The shear modulus, mean nearest-neighbour distance and transverse speed of sound of 19 crystals that contain oxygen are given in the table. All of them were obtained from calculations with PET-OMAD-S in UPET 0.3.1.

| crystal | shear modulus (GPa) | mean nearest-neighbour distance (Å) | transverse speed of sound (km/s) |
|---|---|---|---|
| CO2 (I-42d) | 127.2 | 1.39 | 6.31 |
| CaMgO2 (R-3m) | 84.2 | 2.22 | 4.90 |
| HfSi2SnO8 (Cmmm) | 131.1 | 1.84 | 4.44 |
| W2MoO9 (P-3m1) | 120.5 | 1.90 | 4.44 |
| AlGa3O6 (R3) | 104.8 | 1.91 | 4.23 |
| KScO2 (R-3m) | 63.9 | 2.28 | 4.22 |
| MgO (zinc blende) | 49.6 | 1.98 | 4.22 |
| HfSiO4 (I4_1/a) | 113.9 | 1.74 | 3.82 |
| BAsO4 (I-4) | 44.0 | 1.51 | 3.51 |
| IrMoO5 (Amm2) | 81.4 | 1.88 | 3.47 |
| WSn3O8 (Immm) | 74.7 | 2.01 | 3.15 |
| PbZrO3 (cubic perovskite) | 76.2 | 2.24 | 3.06 |
| NbGeO4 (I-4m2) | 48.4 | 1.97 | 3.05 |
| NaLiNb2O6 (R3) | 37.5 | 1.96 | 2.94 |
| AlCu3Rh2O6 (C2/m) | 56.2 | 1.87 | 2.93 |
| SrSb2O6 (P-31m) | 44.8 | 2.07 | 2.88 |
| RbIO3 (R3m) | 17.9 | 2.11 | 1.92 |
| MoPbO4 (I4_1/a) | 24.8 | 1.92 | 1.90 |
| Cu2O (Pn-3m) | 3.9 | 1.83 | 0.79 |

The transverse speed of sound and the shear modulus mostly move together in this table, with a higher transverse speed of sound usually meaning a higher shear modulus. The tendency does not hold for MgO and PbZrO3. Although MgO has a higher transverse speed of sound (4.22 km/s against 3.06 km/s), its shear modulus (49.6 GPa) is lower than that of PbZrO3 (76.2 GPa). Likewise, BAsO4 has a higher transverse speed of sound than AlCu3Rh2O6 (3.51 km/s and 2.93 km/s), but the shear modulus of BAsO4 is lower than that of AlCu3Rh2O6, with 44.0 GPa against 56.2 GPa.